The table lists the Young's modulus, bulk modulus, minimum optical phonon frequency and maximum zone-centre phonon frequency without LO shift of 10 crystals that contain selenium. All values were calculated with PET-OMat-S in UPET.

| crystal | structure | Young's modulus (GPa) | bulk modulus (GPa) | min. optical phonon at Γ (cm⁻¹) | max. phonon at Γ, no LO shift (cm⁻¹) |
|---|---|---|---|---|---|
| ZnPb2Te2Se | I4/mmm | 36.10 | 22.9 | -112.67 | 210.0 |
| ZrSn3Se8 | R-3m | 48.85 | 31.9 | 30.74 | 221.1 |
| Mg8Te2Se3S3 | P3m1 | 40.88 | 43.3 | 22.70 | 374.6 |
| Cd5HgSe4S2 | P3m1 | 41.71 | 46.4 | 19.84 | 269.5 |
| Cd5Hg3Se4S4 | R3m | 42.81 | 46.8 | 15.72 | 270.1 |
| Ba2HfSe2S2 | I4/mmm | 69.13 | 52.2 | 54.34 | 324.4 |
| NbCu3Se4 | I-42m | 40.87 | 64.5 | 51.01 | 281.0 |
| Sc2Cu2SeS3 | C2 | 33.94 | 66.8 | 55.67 | 342.4 |
| Mg5SeS4 | C2/m | 119.13 | 71.4 | 105.99 | 307.2 |
| FeHSe2 | Pnnm | 170.59 | 108.6 | 134.93 | 961.6 |

The minimum optical phonon frequency ranges from -112.67 cm⁻¹ for ZnPb2Te2Se to 134.93 cm⁻¹ for FeHSe2. Crystals with a higher bulk modulus mostly have a higher minimum optical phonon frequency as well. This is a tendency, not a strict rule. One exception is Cd5Hg3Se4S4 compared with ZrSn3Se8: Cd5Hg3Se4S4 has the higher bulk modulus of the two (46.8 GPa against 31.9 GPa), yet its minimum optical phonon frequency is lower (15.72 cm⁻¹ against 30.74 cm⁻¹). Some phonon frequencies in the table are listed as negative. These are imaginary frequencies, and they show that the structure is unstable in this form. The calculations leave open whether all of these crystals can be made. Some are known only on paper.